## Crystals that contain selenium and their minimum direct gaps

Calculations with VASP at the HSE12s level furnish the minimum direct gaps of the 10 crystals that contain selenium collected in the following table. Structural relaxation had been carried out in advance with r2SCAN+D3(BJ). Unlike the other columns, the mean atomic mass is fixed by the formula alone and was not calculated.

| crystal | structure | minimum direct gap (eV) | mean atomic mass (u) |
|---|---|---|---|
| InSe | P-6m2 | 1.2 | 96.90 |
| Ga2TeSe | P-3m1 | 1.4 | 86.50 |
| AlSe | P-6m2 | 3.0 | 52.98 |
| ZrSeS | P3m1 | 2.1 | 67.42 |
| GaSe | P-6m2 | 2.0 | 74.35 |
| Al2TeSe | P-3m1 | 2.2 | 65.13 |
| As3PSe6 | Pm | 0.5 | 72.96 |
| Se2C | rutile | 3.0 | 56.65 |
| SiSe2 | Ibam | 2.9 | 62.01 |
| In2TeSe | P-3m1 | 0.9 | 109.05 |

The minimum direct gap and the mean atomic mass broadly move in opposite directions: where the one is larger, the other is usually lower. Compare InSe with As3PSe6. With 1.2 eV against 0.5 eV, InSe has a larger minimum direct gap, yet its mean atomic mass of 96.90 u is higher than the 72.96 u of As3PSe6. A steady fall in minimum direct gap is seen in the series AlSe 3.0 eV, GaSe 2.0 eV, InSe 1.2 eV, where only one element changes, moving down its group.